### Elastic constant C13, Young's modulus, formation energy and elastic constant C33 of crystals that contain magnesium: calculated values

Calculations with PBEsol in Quantum ESPRESSO provided the elastic constant C13, Young's modulus, formation energy and elastic constant C33 of the 8 crystals that contain magnesium collected in the following table.

```
crystal   structure  C13 (GPa)  Young's modulus (GPa)  formation energy (eV/atom)  C33 (GPa)
MgTiN2        I-42d     127.13                    156                     -1.3318     183.50
MgHfB2O6        R-3      83.12                    204                     -2.9274     191.09
MgCdO2          R3m      79.52                     78                     -1.7903     206.14
MgHgO2         R-3m      57.43                     80                     -1.5969     412.19
MgSiO3         R-3c      43.64                    148                     -2.6158     147.61
MgBeSe2        P3m1      36.09                     61                     -0.9039     129.97
MgCdSe2         R3m      34.55                     41                     -0.8809      76.79
KMgBi        P4/nmm      12.46                     35                     -0.4972      33.33
```

Among the crystals in the table, KMgBi has the highest formation energy, at -0.4972 eV/atom, and MgHfB2O6 has the lowest formation energy, at -2.9274 eV/atom. Crystals with a higher Young's modulus generally have a lower formation energy, although the relation is not strict.

One deviation concerns MgTiN2 and MgCdO2. The Young's modulus is higher for MgTiN2, at 156 GPa against 78 GPa, but the formation energy of MgTiN2, -1.3318 eV/atom, is higher than that of MgCdO2, -1.7903 eV/atom. Taken as a group, the 4 crystals that contain oxygen reach a mean formation energy of -2.2326 eV/atom. The mean for the rest of the table is -0.9035 eV/atom.